Data: layer spacing and mean nearest-neighbour distance of 10 sheets that contain selenium, each value calculated in SevenNet with SevenNet-0+D3(BJ).

| crystal | form | layer spacing (Å) | mean nearest-neighbour distance (Å) |
|---|---|---|---|
| Bi2Te2Se | 3 layers | 9.9904 | 3.0527 |
| Bi2Sb2Te5Se | 2 layers | 10.0812 | 3.0230 |
| BiSbTe2Se | 2 layers | 9.9410 | 2.9771 |
| SbAsTeSe2 | parallel, Se over Se | 10.3837 | 2.7812 |
| NaSbTeSe | 2 layers | 12.4366 | 2.7806 |
| SnSe2 | 2 layers | 5.8478 | 2.7306 |
| HfSe2 | 2 layers | 6.0309 | 2.6719 |
| PtSe2 | parallel, Se over Pt | 5.2512 | 2.5236 |
| Mo2Se3S | 2 layers | 6.2004 | 2.4709 |
| AlAuSe2 | 3 layers | 5.4989 | 2.4423 |

In the table, NaSbTeSe has the largest layer spacing, at 12.4366 Å, and PtSe2 has the smallest layer spacing, at 5.2512 Å. A larger mean nearest-neighbour distance generally goes with a larger layer spacing. Compare Bi2Te2Se with NaSbTeSe: the mean nearest-neighbour distance is 3.0527 Å and 2.7806 Å, so Bi2Te2Se has the larger mean nearest-neighbour distance. The layer spacing of Bi2Te2Se (9.9904 Å) is nevertheless smaller than that of NaSbTeSe (12.4366 Å). The same deviation also occurs for SnSe2 and Mo2Se3S. With 2.7306 Å, SnSe2 has the larger mean nearest-neighbour distance of the two (Mo2Se3S: 2.4709 Å), yet its layer spacing of 5.8478 Å is smaller than the 6.2004 Å of Mo2Se3S. Mean layer spacing: 10.5666 Å for the 5 crystals that contain tellurium, 5.7658 Å for the rest.